Computed effective electron mass and mean nearest-neighbour distance for crystals of space group Imm2

The values in the table are the effective electron mass and mean nearest-neighbour distance of 11 crystals of space group Imm2, each calculated with r2SCAN in VASP 6.6.1.

```
crystal,electron mass (mₑ),mean nearest-neighbour distance (Å)
HfTiSn2O8,1.0,2.0070
SrSn6N8,0.5,2.0670
Al4GaP4N,0.2,2.1869
Hf2Al3C2N3,0.4,2.1129
Zn5Te2Se3,0.1,2.4882
Si2SnCO8,0.4,1.5685
Mg5ZnCdSe7,0.4,2.7119
YAlGaN3,0.2,2.0844
SrSi6N8,1.6,1.7762
Zr2Pb4Sb2O13,0.4,2.0764
SrGe6N8,0.9,1.8838
```

Broadly, the crystals with the larger mean nearest-neighbour distances were those with the smaller effective electron masses. Not every pair followed this tendency. HfTiSn2O8 had the larger mean nearest-neighbour distance (2.0070 Å against 1.5685 Å for Si2SnCO8), yet its effective electron mass was larger: 1.0 mₑ against 0.4 mₑ. Along the series SrSi6N8 1.6 mₑ, SrGe6N8 0.9 mₑ, SrSn6N8 0.5 mₑ, in which one element moved down a group of the periodic table, the effective electron mass fell at every step. For the 3 crystals that contain strontium, the average effective electron mass was 1.0 mₑ. The remaining crystals averaged 0.4 mₑ.